The values below were calculated, not measured. They cover surface energy and mean nearest-neighbour distance for 14 films that contain indium and were obtained with MACE-MPA-0+D3(BJ) in MACE 0.3.16.

```json
[
  {"crystal": "GaInTeS(100)", "crystal structure": "Pmn2_1", "film": "8.2 Å", "surface energy (J/m²)": 0.2, "mean nearest-neighbour distance (Å)": 2.62},
  {"crystal": "In2SeS(100)", "crystal structure": "Pmn2_1", "film": "4.0 Å", "surface energy (J/m²)": 0.3, "mean nearest-neighbour distance (Å)": 2.61},
  {"crystal": "InAs(11-20)", "crystal structure": "wurtzite", "film": "4.4 Å", "surface energy (J/m²)": 0.6, "mean nearest-neighbour distance (Å)": 2.60},
  {"crystal": "InCdAgSe3(010)", "crystal structure": "Cm", "film": "4.3 Å", "surface energy (J/m²)": 0.4, "mean nearest-neighbour distance (Å)": 2.57},
  {"crystal": "GaIn2As3(100)", "crystal structure": "I-4m2", "film": "8.4 Å", "surface energy (J/m²)": 0.7, "mean nearest-neighbour distance (Å)": 2.56},
  {"crystal": "In2AsP(11-20)", "crystal structure": "R3m", "film": "6.4 Å", "surface energy (J/m²)": 0.7, "mean nearest-neighbour distance (Å)": 2.55},
  {"crystal": "In3AsP2(11-20)", "crystal structure": "P3m1", "film": "6.2 Å", "surface energy (J/m²)": 0.7, "mean nearest-neighbour distance (Å)": 2.54},
  {"crystal": "AlInAs2(11-20)", "crystal structure": "P3m1", "film": "6.2 Å", "surface energy (J/m²)": 0.7, "mean nearest-neighbour distance (Å)": 2.49},
  {"crystal": "Ga3In2As5(010)", "crystal structure": "Cm", "film": "4.1 Å", "surface energy (J/m²)": 0.7, "mean nearest-neighbour distance (Å)": 2.47},
  {"crystal": "AlGaInAs3(11-20)", "crystal structure": "P3m1", "film": "4.2 Å", "surface energy (J/m²)": 0.7, "mean nearest-neighbour distance (Å)": 2.47},
  {"crystal": "Ga4InP5(11-20)", "crystal structure": "R3m", "film": "7.8 Å", "surface energy (J/m²)": 0.9, "mean nearest-neighbour distance (Å)": 2.35},
  {"crystal": "YScIn2N4(010)", "crystal structure": "C2/m", "film": "8.3 Å", "surface energy (J/m²)": 2.1, "mean nearest-neighbour distance (Å)": 2.23},
  {"crystal": "InN(11-20)", "crystal structure": "wurtzite", "film": "3.5 Å", "surface energy (J/m²)": 1.3, "mean nearest-neighbour distance (Å)": 2.08},
  {"crystal": "TaInO4(001)", "crystal structure": "P2/c", "film": "7.8 Å", "surface energy (J/m²)": 1.6, "mean nearest-neighbour distance (Å)": 1.95}
]
```

Where the mean nearest-neighbour distance was larger, the surface energy was mostly lower. The comparison of InAs(11-20) with InCdAgSe3(010) ran the other way. With 2.60 Å against 2.57 Å, InAs(11-20) had the larger mean nearest-neighbour distance, yet its surface energy of 0.6 J/m² was higher than the 0.4 J/m² of InCdAgSe3(010). The largest mean nearest-neighbour distance was found for GaInTeS(100), at 2.62 Å. The smallest mean nearest-neighbour distance was that of TaInO4(001), at 1.95 Å.